## Crystals that contain aluminium, calculated effective electron mass, elastic constant C44 and Poisson's ratio

Below are the calculated effective electron mass, elastic constant C44 and Poisson's ratio of 11 crystals that contain aluminium. All values were obtained with r2SCAN in VASP 6.6.1.

| crystal | electron mass (mₑ) | C44 (GPa) | Poisson's ratio |
|---|---|---|---|
| Rb2KAlF6 (Fm-3m) | 0.50 | 15.0 | 0.2942 |
| Al2CuAgO4 (P-6m2) | 0.78 | 23.9 | 0.3255 |
| AlAgTe2 (I-42d) | 0.14 | 24.3 | 0.3332 |
| Al2InAs3 (P3m1) | 0.10 | 33.7 | 0.2654 |
| AlP (wurtzite) | 0.32 | 41.4 | 0.2649 |
| Al3As2P (P3m1) | 0.32 | 41.8 | 0.2552 |
| Al4GaSb2As3 (I-4m2) | 0.18 | 50.1 | 0.2516 |
| Al4AsP3 (P-43m) | 0.30 | 65.2 | 0.2581 |
| ScAlGaN3 (P3m1) | 0.51 | 127.9 | 0.2410 |
| ScAlN2 (P4/mmm) | 0.28 | 217.8 | 0.1865 |
| AlN (rock salt) | 0.40 | 339.0 | 0.1615 |

As a rule, though with exceptions, the crystals with a higher elastic constant C44 have a lower Poisson's ratio. The tendency does not hold for AlAgTe2 and Rb2KAlF6. The elastic constant C44 of AlAgTe2 is higher, 24.3 GPa against 15.0 GPa, but its Poisson's ratio, 0.3332, is higher than that of Rb2KAlF6, 0.2942. Crystals that contain nitrogen, 3 in number, average a Poisson's ratio of 0.1963. The rest average 0.2810. The Poisson's ratio ranges from 0.1615 for AlN to 0.3332 for AlAgTe2.